Computed band gap, Young's modulus, volume per atom and density for a set of crystals that contain oxygen

For each of 8 crystals that contain oxygen, the workflow calculated the band gap, Young's modulus, volume per atom and density with r2SCAN+SOC, using the unnamed plane-wave code. The results are collected in the following table.

\begin{tabular}{lrrrrr}
\hline
crystal & structure & band gap (eV) & Young's modulus (GPa) & volume per atom (Å³) & density (g/cm³) \\
\hline
TiSiO4 & C2 & 4.122 & 34.7 & 17.50 & 2.21 \\
GeO2 & P4\_12\_12 & 4.201 & 54.5 & 14.72 & 3.93 \\
SiO2 & P4\_12\_12 & 6.341 & 64.6 & 14.34 & 2.32 \\
SrTaNO2 & Pmc2\_1 & 1.538 & 242.8 & 13.22 & 7.90 \\
SrTaNO2 & C2/m & 1.385 & 278.5 & 13.18 & 7.93 \\
TcO3 & ReO3 type & 0.000 & 321.1 & 13.00 & 4.66 \\
WO3 & ReO3 type & 0.748 & 350.7 & 13.66 & 7.04 \\
ReO3 & ReO3 type & 0.000 & 351.9 & 13.15 & 7.40 \\
\hline
\end{tabular}

For most pairs of crystals in the table, the one whose band gap is larger has the lower Young's modulus. The tendency does not hold for SiO2 and TiSiO4. Here the crystal with the larger band gap is SiO2 (6.341 eV against 4.122 eV), but the Young's modulus of SiO2 (64.6 GPa) is higher than that of TiSiO4 (34.7 GPa).